# The elastic constant C11, band gap and mean nearest-neighbour distance of crystals of four elements

Calculations with PW91 in SIESTA 5.4.2 supplied the elastic constant C11, band gap and mean nearest-neighbour distance for the 8 crystals of four elements listed here. The mean atomic mass is included for reference. It depends only on the formula and not on any calculation.

| crystal | structure | C11 (GPa) | mean atomic mass (u) | band gap (eV) | mean nearest-neighbour distance (Å) |
|---|---|---|---|---|---|
| LuZnAlPd | F-43m | 131 | 93 | 0.000 | 2.826 |
| AlIn2SbP2 | I-4m2 | 105 | 73 | 0.284 | 2.565 |
| ZnCdAsCl | P-6m2 | 47 | 72 | 0.000 | 2.687 |
| Ba3In2Cl2O5 | I4/mmm | 118 | 66 | 1.359 | 2.479 |
| Ba2ZrHfO6 | P4/mmm | 277 | 64 | 3.248 | 2.278 |
| Cs2NaInF6 | Fm-3m | 64 | 52 | 5.167 | 2.369 |
| BaCaTi2O6 | P4mm | 303 | 37 | 1.911 | 2.045 |
| Mg2ZnCdO4 | P4mm | 254 | 36 | 0.701 | 2.124 |

The table points to an inverse tendency: the mean nearest-neighbour distance mostly declines as the elastic constant C11 grows. The tendency does not hold everywhere. For LuZnAlPd, the elastic constant C11 is 131 GPa, above the 64 GPa of Cs2NaInF6, but the mean nearest-neighbour distance of LuZnAlPd, 2.826 Å, is larger than that of Cs2NaInF6, 2.369 Å. Averaged over the 4 crystals that contain oxygen, the elastic constant C11 is 238 GPa. For the remainder, the average is 87 GPa.